### A comparison of electron affinity and ionisation energy among single layers that contain sulfur

The following table summarises calculated electron affinity and ionisation energy for 9 single layers that contain sulfur, obtained with LDA in VASP 6.6.1. The crystal structures used here had been relaxed beforehand with PBEsol.

| crystal | electron affinity (eV) | ionisation energy (eV) |
|---|---|---|
| MoSeS | 4.214 | 5.826 |
| Sb2S3 | 4.484 | 5.551 |
| NbReMo2S8 | 4.495 | 6.117 |
| Bi2S3 | 4.690 | 6.077 |
| Zr3HfSe6S2 | 5.497 | 5.816 |
| Sn2SeS3 | 5.512 | 6.344 |
| NbRhS4 | 5.781 | 5.972 |
| Hf2TiS6 | 5.809 | 6.253 |
| ZrSnS4 | 6.524 | 6.669 |

- Of the crystals listed, ZrSnS4 has the largest electron affinity (6.524 eV), while the smallest electron affinity belongs to MoSeS (4.214 eV).
- In these crystals, a larger electron affinity generally goes along with a higher ionisation energy.
- The trend does not hold for every pair. For Zr3HfSe6S2 the electron affinity is 5.497 eV, larger than the 4.495 eV of NbReMo2S8, but the ionisation energy of Zr3HfSe6S2 is 5.816 eV, which is lower than the 6.117 eV found for NbReMo2S8.